### Calculated mean nearest-neighbour distance, band gap and density of crystals of space group Cm that contain phosphorus

For 8 crystals of space group Cm that contain phosphorus we collect here the mean nearest-neighbour distance, band gap and density, obtained from calculations with WC in SIESTA.

| crystal | mean nearest-neighbour distance (Å) | band gap (eV) | density (g/cm³) |
|---|---|---|---|
| GaInSbP | 2.5049 | 0.00 | 5.117 |
| Ga5InSb3As2P | 2.5236 | 0.00 | 5.279 |
| GaIn5As5P | 2.5632 | 0.00 | 5.330 |
| TaNbP2 | 2.5205 | 0.00 | 8.918 |
| Al5SbAs3P | 2.4561 | 0.72 | 3.576 |
| AlGa7As5P3 | 2.4092 | 0.87 | 4.597 |
| Al3Ga3As2P4 | 2.3898 | 1.31 | 3.641 |
| Al3Ga3AsP5 | 2.3805 | 1.36 | 3.424 |

The 4 crystals that contain aluminium have a mean band gap of 1.06 eV, the others one of 0.00 eV. The band gap and the mean nearest-neighbour distance broadly run against each other: where the band gap is larger, the mean nearest-neighbour distance is usually smaller.

A word of caution is in order. Such calculations do not establish that all of these crystals can be made, and some exist only on paper.